### Calculated distance to the site's neighbours and change in volume per atom of point defects in crystals that contain germanium

We calculated the distance to the site's neighbours and change in volume per atom of 8 point defects in crystals that contain germanium with GFN1-xTB in tblite, and the table summarizes the results.

\begin{tabular}{lrrrr}
\hline
crystal & crystal structure & defect & mean distance to neighbours (Å) & change in volume (\%) \\
\hline
SiGe & R3m & Ga-doped, +2.4\% biaxial strain in the (0001) plane, cell of 32 atoms & 2.530 & 0.4 \\
GeC & wurtzite & P-doped, cell of 48 atoms & 1.845 & 0.2 \\
Si2Ge2Sn & R3m & P-doped, cell of 30 atoms & 2.561 & -0.1 \\
GeSn & R-3m & 12.5\% P & 2.568 & -0.3 \\
SiGeSn & P3m1 & Sb-doped, cell of 24 atoms & 2.623 & -0.7 \\
Si3Ge3Sn2 & Cm & 25\% Ga & 2.489 & -2.4 \\
SiGe2Sn3 & P3m1 & Al-doped, cell of 24 atoms & 2.476 & -2.9 \\
Si3Ge3Sn4 & Imm2 & 12.5\% Al & 2.507 & -4.8 \\
\hline
\end{tabular}

In this table there is no clear relation between the change in volume per atom and the distance to the site's neighbours. Of all the crystals listed, Sb-doped SiGeSn has the largest distance to the site's neighbours, at 2.623 Å. The smallest value belongs to P-doped GeC, at 1.845 Å.